Results for crystals that contain tin: formation energies

For 9 crystals that contain tin, the formation energies were computed with VASP using r2SCAN. The values are collected in the table below. Unlike the other columns, the mean atomic mass requires no calculation, since it is fixed by the formula.

| crystal | structure | mean atomic mass (u) | formation energy (eV/atom) |
|---|---|---|---|
| Si4Ge3Sn3PbC5 | Pm | 60 | 0.497 |
| GeSn14C | F-43m | 109 | 0.230 |
| AuPdSn4Bi4 | C2 | 161 | −0.015 |
| Zn2SnPbSb2As2 | C2 | 106 | −0.109 |
| V12AlSn3 | Fm-3 | 62 | −0.129 |
| InAu2Sn | P-6m2 | 157 | −0.220 |
| In2SnTe | I-42d | 119 | −0.236 |
| WSnS4 | Imma | 72 | −0.498 |
| InAgSnO4 | Pmc2_1 | 58 | −1.462 |

No clear relation between mean atomic mass and formation energy emerges from this table. The highest formation energy in the table, 0.497 eV/atom, belongs to Si4Ge3Sn3PbC5, whereas InAgSnO4 has the lowest, −1.462 eV/atom. Calculations of this kind do not show whether all of these crystals can be made. Some of them exist only on paper.